Comparison of outward shift of the neighbours, defect formation energy and maximum shift of a host atom across nitrogen vacancies in crystals that contain nitrogen

The following values of outward shift of the neighbours, defect formation energy and maximum shift of a host atom were computed for 6 nitrogen vacancies in crystals that contain nitrogen. All calculations were performed with LDA in CP2K 2026.2.

```
crystal    crystal structure                                               defect  mean outward shift of neighbours (Å)  defect formation energy (eV)  max. shift of a host atom (Å)
In3AsPN                 P3m1                          N vacancy, cell of 23 atoms                                -0.022                         0.411                            0.6
Ti5CN4                  C2/m            N vacancy (site 1 of 2), cell of 29 atoms                                 0.085                         3.447                            0.1
Si3Ge3N8                R-3m  N vacancy (next to 3 Ge and 1 Si), cell of 27 atoms                                 0.005                         4.345                            0.0
Al3Ga3PN5               P3m1            N vacancy (site 5 of 5), cell of 35 atoms                                -0.093                         3.856                            0.1
Sn3N4                   P31c            N vacancy (site 2 of 4), cell of 27 atoms                                -0.092                         2.036                            0.1
Al2InPN2                P3m1  N vacancy (next to 3 Al and 1 In), cell of 23 atoms                                 0.052                         3.481                            0.4
```

At one end of the range lies the N vacancy in Ti5CN4, whose outward shift of the neighbours of 0.085 Å is the largest in the table. At the other end lies the N vacancy in Al3Ga3PN5, with -0.093 Å. For the crystals listed here, the maximum shift of a host atom cannot be predicted from the outward shift of the neighbours in any clear way.

The defects are neutral, and their energies are given for atoms exchanged with the pure elements.